None of the numbers below were measured. The elastic constant C13, minimum direct gap and Poisson's ratio of these 7 crystals that contain copper were calculated with GFN1-xTB in tblite 0.8.0.

\begin{tabular}{lrrrr}
\hline
crystal & structure & C13 (GPa) & minimum direct gap (eV) & Poisson's ratio \\
\hline
Cu2ICl & R-3m & 57.02 & 1.004 & 0.3498 \\
Cu5Cl4F & I4/mmm & 53.50 & 0.707 & 0.4476 \\
CuCl & wurtzite & 48.34 & 1.786 & 0.4029 \\
CuBr & wurtzite & 39.19 & 2.211 & 0.3919 \\
CuI & wurtzite & 37.29 & 2.697 & 0.3511 \\
Cu2HgI4 & I-42m & 13.78 & 2.874 & 0.2433 \\
Cu2HgBr4 & I-42m & 12.22 & 2.489 & 0.2892 \\
\hline
\end{tabular}

Cu5Cl4F has the highest Poisson's ratio in the table, at 0.4476, and Cu2HgI4 the lowest, at 0.2433. The minimum direct gap generally moves against the Poisson's ratio. Crystals with a higher Poisson's ratio mostly show a smaller minimum direct gap, even if not all of them do. The trend does not hold for CuBr and Cu2ICl. With 0.3919 against 0.3498, CuBr is the one whose Poisson's ratio is higher, but its minimum direct gap is larger (2.211 eV against 1.004 eV). Cu2ICl and CuI have nearly the same Poisson's ratio, 0.3498 and 0.3511, but clearly different minimum direct gaps: 1.004 eV against 2.697 eV. The series CuCl 0.4029, CuBr 0.3919, CuI 0.3511 changes just one element, moving down a group, and the Poisson's ratio decreases at every step. Among the 3 crystals that contain chlorine, the mean Poisson's ratio is 0.4001. The remaining crystals average 0.3189.